Listed here are 18 crystals that contain scandium with their mean nearest-neighbour distance, band gap and density. I obtained every value from PBEsol calculations run in VASP.

| crystal | structure | mean nearest-neighbour distance (Å) | band gap (eV) | density (g/cm³) |
|---|---|---|---|---|
| BaSc2Zr | P-6m2 | 3.1776 | 0.00 | 4.74 |
| Mg3Sc | Imm2 | 3.1075 | 0.00 | 2.14 |
| Sc6Al3GaB2N12 | P31m | 1.8645 | 2.24 | 3.66 |
| YSc6N7 | R-3m | 2.2580 | 0.00 | 4.66 |
| LuScNb2O8 | P2 | 1.9484 | 3.55 | 6.22 |
| Sc2RuN2O2 | P-6m2 | 2.0667 | 0.00 | 5.15 |
| LaSc2S3 | Immm | 2.6111 | 0.00 | 4.58 |
| Mg2Sc6C | Fm-3m | 2.4569 | 0.00 | 2.86 |
| YScGaAu | P-42m | 2.9724 | 0.00 | 8.08 |
| Sc2Al2InN5 | I4/mmm | 2.0339 | 0.71 | 5.19 |
| Sc3AlN4 | P-43m | 1.9972 | 2.45 | 3.41 |
| Sc2HfNbAg4 | Pmm2 | 2.8766 | 0.00 | 9.00 |
| KScCuO3 | Imm2 | 1.9937 | 0.00 | 4.45 |
| Sc2Fe17C3 | R-3m | 2.0154 | 0.00 | 7.32 |
| SrScCuS3 | Cmcm | 2.4402 | 0.81 | 4.18 |
| ScNbAl2Sb2 | F222 | 2.8184 | 0.00 | 6.24 |
| Sc2InCu3O6 | C2/m | 1.8990 | 1.80 | 5.23 |
| Sc3In3WO12 | R3 | 2.0077 | 2.91 | 6.33 |

Where the mean nearest-neighbour distance is larger, the band gap tends to be smaller. SrScCuS3 goes against this. Its mean nearest-neighbour distance is larger than that of KScCuO3 (2.4402 Å against 1.9937 Å), yet its band gap is larger (0.81 eV against 0.00 eV). Sc2Fe17C3 and Sc3In3WO12 have nearly the same mean nearest-neighbour distance (2.0154 Å and 2.0077 Å) but clearly different band gap (0.00 eV and 2.91 eV). The mean nearest-neighbour distance ranges from 1.8645 Å for Sc6Al3GaB2N12 to 3.1776 Å for BaSc2Zr.